Calculated volume per atom and density of states near the Fermi level: crystals that contain indium

The table below lists the volume per atom and density of states near the Fermi level of 11 crystals that contain indium, calculated with r2SCAN in the unnamed code.

| crystal | structure | volume per atom (Å³) | DOS within 0.2 eV of the Fermi level (states/eV per atom) |
|---|---|---|---|
| GaInAs2 | C2/m | 20.90 | 0.553 |
| In3AgAu | C2 | 22.89 | 0.377 |
| Al2In3SbN4 | Cm | 16.21 | 0.102 |
| AlInSbP | R3m | 27.31 | 0.019 |
| InNi | P6/mmm | 17.02 | 0.440 |
| GaInSb2 | R-3m | 25.89 | 0.555 |
| InBi | NiAs type | 30.92 | 0.554 |
| In6Rh | P4/mmm | 23.88 | 0.443 |
| Zn2InN | R-3m | 15.02 | 0.233 |
| InAu6Sn | P-6m2 | 18.92 | 0.309 |
| GaInBiP | R3m | 28.64 | 0.021 |

Of all crystals in the table, GaInSb2 has the highest density of states near the Fermi level (0.555 states/eV per atom), and AlInSbP has the lowest density of states near the Fermi level (0.019 states/eV per atom). No clear connection between the density of states near the Fermi level and the volume per atom can be seen in this table. GaInAs2 and InBi have nearly the same density of states near the Fermi level (0.553 states/eV per atom and 0.554 states/eV per atom), but their volume per atom differs clearly: 20.90 Å³ against 30.92 Å³.